Calculated work function and surface energy for films with (010) faces

The table below lists the work function and surface energy of 11 films with (010) faces, all calculated with LDA in Quantum ESPRESSO 7.5.

| crystal | crystal structure | film | work function (eV) | surface energy (J/m²) |
|---|---|---|---|---|
| NbW(010) | Cmmm | 9.0 Å | 4.9 | 3.03 |
| Pt3Se4S2(010) | Cm | 7.4 Å | 5.3 | 1.37 |
| IrSbS(010) | Pmn2_1 | 9.8 Å | 4.6 | 2.04 |
| TiSiGe(010) | Fdd2 | 4.3 Å | 4.4 | 1.88 |
| TaNbN2(010) | Imm2 | 4.3 Å | 5.1 | 3.97 |
| CoNiSi2(010) | Pmn2_1 | 15.4 Å | 5.1 | 3.11 |
| IrWO4(010) | Cmmm | 9.9 Å | 5.0 | 1.33 |
| WMo4(010) | Fmmm | 4.4 Å | 4.7 | 3.17 |
| TiTaAl4(010) | Amm2 | 7.7 Å | 4.6 | 2.03 |
| CaHfPt2(010) | Amm2 | 6.8 Å | 3.6 | 1.49 |
| ScInN2(010) | C2/m | 8.0 Å | 4.5 | 2.48 |

No clear trend links the work function to the surface energy in the data shown here. TaNbN2(010) shows the highest surface energy in this set, 3.97 J/m², and IrWO4(010) the lowest, 1.33 J/m².